**Calculated minimum direct gaps of crystals of space group I-4**

The following values are calculated, not measured: minimum direct gaps for 6 crystals of space group I-4, obtained with AM05+U in VASP. The geometries used here come from an earlier relaxation with PBEsol. The mean atomic mass follows from the formula alone and was not calculated.

```
crystal,minimum direct gap (eV),mean atomic mass (u)
Zr2HfTiO8,3.87,44.7
ZnCdCl4,3.78,53.3
CaIn2Se4,1.78,83.7
ZnIn2Se4,1.07,87.3
In2CdSe4,0.95,94.0
In2HgSe4,0.60,106.6
```

At the upper end of the minimum direct gap values is Zr2HfTiO8 with 3.87 eV. At the lower end is In2HgSe4 with 0.60 eV. Without exception, a crystal placed higher by minimum direct gap is placed lower by mean atomic mass.